**Calculated surface energy, minimum direct gap, ionisation energy and mean nearest-neighbour distance of films that contain silicon**

Calculations with PBE in SIESTA 5.4.2 give the surface energy, minimum direct gap, ionisation energy and mean nearest-neighbour distance of 8 films that contain silicon, collected in the table.

\begin{tabular}{lrrrrrr}
\hline
crystal & crystal structure & film & surface energy (J/m²) & minimum direct gap (eV) & ionisation energy (eV) & mean nearest-neighbour distance (Å) \\
\hline
SiO2(0001) & P3\_121 & 16.4 Å & 2.35 & 3.82 & 8.4 & 1.6248 \\
La2Si3N4O3(100) & P-42\_1m & 11.7 Å & 2.16 & 2.06 & 3.9 & 1.7930 \\
HfSiO4(110) & F-43m & 8.7 Å & 1.57 & 0.91 & 5.7 & 1.6872 \\
In2Si2O7(110) & C2/m & 15.7 Å & 0.91 & 2.09 & 7.2 & 1.7472 \\
Si2GeSnC2(010) & Cm & 3.4 Å & 0.82 & 1.41 & 4.9 & 1.9554 \\
SnGeSiC(11-20) & P3m1 & 7.4 Å & 0.81 & 0.18 & 4.5 & 2.0795 \\
ZnSiP2(11-20) & R3m & 3.8 Å & 0.49 & 1.50 & 5.7 & 2.2319 \\
Cs2SiF6(110) & Fm-3m & 9.4 Å & 0.19 & 6.81 & 7.6 & 2.0414 \\
\hline
\end{tabular}

A larger mean nearest-neighbour distance mostly goes with a lower surface energy. La2Si3N4O3(100) departs from this trend: its mean nearest-neighbour distance of 1.7930 Å exceeds the 1.6872 Å of HfSiO4(110), yet its surface energy of 2.16 J/m² is higher than the 1.57 J/m² of HfSiO4(110). Among these crystals, the mean nearest-neighbour distance of ZnSiP2(11-20) is largest, at 2.2319 Å. That of SiO2(0001) is smallest, at 1.6248 Å.